Computed formation energy, mean nearest-neighbour distance and density of crystals of space group Cm

PET-OMat-S+D3(BJ) calculations with UPET 0.3.1 were performed for 17 crystals of space group Cm, and the resulting formation energy, mean nearest-neighbour distance and density are given in the table. Unlike the other quantities, the mean atomic mass is fixed by the chemical formula and requires no calculation.

<table>
<tr><th>crystal</th><th>mean atomic mass (u)</th><th>formation energy (eV/atom)</th><th>mean nearest-neighbour distance (Å)</th><th>density (g/cm³)</th></tr>
<tr><td>Si7SnC8</td><td>25.71</td><td>-0.1210</td><td>1.890</td><td>3.9</td></tr>
<tr><td>Cs4ZrHfIBr11</td><td>100.40</td><td>-1.9392</td><td>2.907</td><td>4.6</td></tr>
<tr><td>Al2InN3</td><td>35.13</td><td>-0.9756</td><td>1.930</td><td>4.9</td></tr>
<tr><td>LaSc5GaN7</td><td>37.96</td><td>-1.6594</td><td>2.153</td><td>5.2</td></tr>
<tr><td>MnZnTe2</td><td>93.88</td><td>-0.2170</td><td>2.655</td><td>5.3</td></tr>
<tr><td>MnCdTe2</td><td>105.64</td><td>-0.2059</td><td>2.727</td><td>5.4</td></tr>
<tr><td>Cd5PbTeSe2S3</td><td>95.91</td><td>-0.5041</td><td>2.612</td><td>5.4</td></tr>
<tr><td>ZnGaCuSe3</td><td>72.59</td><td>-0.4895</td><td>2.399</td><td>5.5</td></tr>
<tr><td>Sb2As2Te3S3</td><td>87.23</td><td>-0.1190</td><td>2.669</td><td>5.7</td></tr>
<tr><td>AlGa3In2N6</td><td>45.82</td><td>-0.5277</td><td>1.967</td><td>6.0</td></tr>
<tr><td>MnHgTe2</td><td>127.68</td><td>-0.0729</td><td>2.720</td><td>6.5</td></tr>
<tr><td>Bi2Sb2TeSe3S2</td><td>109.01</td><td>-0.3013</td><td>2.786</td><td>6.6</td></tr>
<tr><td>Cd2Hg2Te3Se</td><td>135.97</td><td>-0.2392</td><td>2.748</td><td>6.7</td></tr>
<tr><td>BiSbTe3</td><td>142.71</td><td>-0.1759</td><td>3.042</td><td>7.2</td></tr>
<tr><td>Bi4TeSe3S2</td><td>126.46</td><td>-0.3565</td><td>2.865</td><td>7.4</td></tr>
<tr><td>Bi3SbTe5Se</td><td>146.57</td><td>-0.2186</td><td>3.002</td><td>7.5</td></tr>
<tr><td>WMoTe2S2</td><td>99.85</td><td>-0.5444</td><td>2.503</td><td>7.8</td></tr>
</table>

A higher density is generally accompanied by a higher mean atomic mass, although the trend is not strict. An exception is provided by AlGa3In2N6 and Cs4ZrHfIBr11: AlGa3In2N6 has the higher density (6.0 g/cm³ against 4.6 g/cm³), yet its mean atomic mass is lower (45.82 u against 100.40 u). Although the atoms of Cs4ZrHfIBr11 are heavier than those of AlGa3In2N6, a lower density is obtained for Cs4ZrHfIBr11, because they take up more room (36.629 Å³ against 12.628 Å³ per atom). A further exception was found for WMoTe2S2 and MnHgTe2. The higher density was obtained for WMoTe2S2 (7.8 g/cm³ against 6.5 g/cm³), yet its mean atomic mass (99.85 u) is lower than that of MnHgTe2 (127.68 u). The lower density of MnHgTe2 compared with WMoTe2S2, despite its heavier atoms, is accounted for by its volume per atom, which is 32.444 Å³ against 21.386 Å³. LaSc5GaN7 and MnZnTe2 have nearly the same density (5.2 g/cm³ and 5.3 g/cm³) but clearly different mean atomic masses (37.96 u and 93.88 u).